The table below lists the change in volume per atom and density of states near the Fermi level of 7 point defects in crystals that contain magnesium, all calculated with r2SCAN in VASP.

```
crystal   crystal structure                      defect  change in volume (%)  DOS within 0.4 eV of the Fermi level (states/eV per atom)
YMgCu                 P-62m                    16.7% Lu                -0.990                                                       0.76
LaMg2Ni                Cmcm                      25% Pd                 1.806                                                       0.58
Mg14SiSb              P-6m2                    2.38% Li                -0.396                                                       0.35
Li4Mg3Cd               R-3m  Zn-doped, cell of 32 atoms                -2.232                                                       0.35
MgZn2              P6_3/mmc                      25% Li                -1.401                                                       0.26
MgTiB4               P6/mmm                       25% C                -4.438                                                       0.24
Mg2Pb          antifluorite                      25% Al                -1.902                                                       0.24
```

As a rough guide, the crystals whose density of states near the Fermi level is higher are mostly also the ones whose change in volume per atom is larger. The tendency does not hold for Zn-doped Li4Mg3Cd and MgZn2 with 25% Li. Although Zn-doped Li4Mg3Cd has a higher density of states near the Fermi level (0.35 states/eV per atom against 0.26 states/eV per atom), its change in volume per atom (-2.232 %) is smaller than that of MgZn2 with 25% Li (-1.401 %).